Overview of minimum direct gap and effective electron mass in crystals of four elements

This table collects 10 crystals of four elements. Their minimum direct gap and effective electron mass were calculated with GPAW 26.7.0 with local orbitals at the LDA level. The geometries going into these calculations come from a prior relaxation with r2SCAN+D3(BJ). The mean atomic mass is not a calculated result. It follows directly from the formula.

<table>
<tr><th>crystal</th><th>structure</th><th>mean atomic mass (u)</th><th>minimum direct gap (eV)</th><th>electron mass (mₑ)</th></tr>
<tr><td>Hf2Sn2SeS7</td><td>P3m1</td><td>74.82</td><td>1.2</td><td>0.494</td></tr>
<tr><td>GaIn3Se3S</td><td>Cm</td><td>85.39</td><td>0.4</td><td>0.095</td></tr>
<tr><td>Zr2Sn2SeS7</td><td>P3m1</td><td>60.27</td><td>1.2</td><td>0.563</td></tr>
<tr><td>HfPtSe2S2</td><td>Pm</td><td>99.27</td><td>0.6</td><td>0.396</td></tr>
<tr><td>ZrTiP2Cl2</td><td>Pm</td><td>45.32</td><td>1.6</td><td>1.631</td></tr>
<tr><td>Sc3SbTe4Se2</td><td>Pm</td><td>92.50</td><td>0.5</td><td>0.662</td></tr>
<tr><td>GaIn3Se2S2</td><td>Pm</td><td>79.53</td><td>0.4</td><td>0.102</td></tr>
<tr><td>Sc4Bi2Te8Se</td><td>Cm</td><td>113.17</td><td>0.7</td><td>0.550</td></tr>
<tr><td>Ga3SbTe4Se2</td><td>Pm</td><td>99.93</td><td>0.6</td><td>0.356</td></tr>
<tr><td>WMoTe2S2</td><td>Cm</td><td>99.85</td><td>1.1</td><td>0.553</td></tr>
</table>

The effective electron mass spans from 0.095 mₑ for GaIn3Se3S up to 1.631 mₑ for ZrTiP2Cl2. Crystals with a larger effective electron mass tend to have a larger minimum direct gap as well, though not in every case. One exception is Sc3SbTe4Se2. Its effective electron mass is larger than that of Hf2Sn2SeS7 (0.662 mₑ against 0.494 mₑ), yet its minimum direct gap is smaller (0.5 eV against 1.2 eV). If you split the table, the 3 crystals that contain gallium come to a mean effective electron mass of 0.184 mₑ, compared with 0.693 mₑ for the rest.